Below are 7 crystals that contain arsenic with their minimum direct gap, effective hole mass and volume per atom. All values come from rSCAN calculations run in GPAW 26.7.0.

\begin{tabular}{lrrr}
\hline
crystal & minimum direct gap (eV) & hole mass (mₑ) & volume per atom (Å³) \\
\hline
YAlAs2 (P3m1) & 1.73 & 1.250 & 28.15 \\
Al3AsP2 (P3m1) & 2.89 & 0.332 & 21.26 \\
AlAs (zinc blende) & 2.58 & 0.263 & 22.89 \\
B3AsP2 (P3m1) & 2.93 & 0.251 & 12.30 \\
Al2SbAs (P-4m2) & 1.07 & 0.220 & 26.02 \\
Ga3AsP2 (P3m1) & 1.65 & 0.189 & 21.30 \\
In3AsP2 (P3m1) & 0.59 & 0.114 & 26.53 \\
\hline
\end{tabular}

Of all entries, B3AsP2 reaches the largest minimum direct gap with 2.93 eV, while In3AsP2 stays at 0.59 eV, the smallest value listed. There is a general tendency for the volume per atom to be smaller in crystals where the minimum direct gap is larger.

YAlAs2 goes against this tendency. Its minimum direct gap is larger than that of Al2SbAs (1.73 eV against 1.07 eV), yet its volume per atom is larger (28.15 Å³ against 26.02 Å³). Replacing the element by the next one down its group lowers the minimum direct gap every time: B3AsP2 2.93 eV, Al3AsP2 2.89 eV, Ga3AsP2 1.65 eV, In3AsP2 0.59 eV. Similar minimum direct gaps do not imply similar volumes per atom: Al3AsP2 and B3AsP2 have minimum direct gaps of 2.89 eV and 2.93 eV but volumes per atom of 21.26 Å³ and 12.30 Å³.